Calculated values of maximum zone-centre phonon frequency without LO shift and density follow for 13 crystals that contain aluminium. Method: MACE-MPA-0. Program: MACE 0.3.16. The column of mean atomic mass needs no calculation, only the formula.

| crystal | structure | max. phonon at Γ, no LO shift (cm⁻¹) | mean atomic mass (u) | density (g/cm³) |
|---|---|---|---|---|
| ScAl3O6 | R3 | 704 | 22.19 | 3.9 |
| AlSb2P3 | P-6m2 | 303 | 60.57 | 3.9 |
| Al2GaBN4 | P3m1 | 1022 | 23.82 | 4.1 |
| Al3Co | P-3m1 | 280 | 34.97 | 4.1 |
| Ti4AlN5 | C2/m | 646 | 28.85 | 5.1 |
| Al2TeO6 | P4_2/mnm | 748 | 30.84 | 5.2 |
| Sr2NbAlO6 | I4/m | 792 | 39.11 | 5.3 |
| AlGa5N6 | Cm | 708 | 38.30 | 5.5 |
| Al3Fe4 | I4/mmm | 357 | 43.48 | 5.7 |
| Cr2AlGe | P6_3/mmc | 220 | 50.90 | 6.1 |
| YAlInN3 | Imm2 | 548 | 45.45 | 6.2 |
| Al2Pt | antifluorite | 283 | 83.01 | 7.9 |
| TiTa8AlC6 | P-6m2 | 641 | 99.66 | 12.9 |

On the whole, the mean atomic mass is higher where the density is higher. AlGa5N6 and AlSb2P3 are an exception. The density of AlGa5N6, 5.5 g/cm³, exceeds that of AlSb2P3, 3.9 g/cm³, yet the mean atomic mass of AlGa5N6 is lower: 38.30 u against 60.57 u. More room per atom makes AlSb2P3 less dense than AlGa5N6: 25.554 Å³, compared with 11.522 Å³. That outweighs the greater mean atomic mass of AlSb2P3, since density is mean atomic mass divided by volume per atom.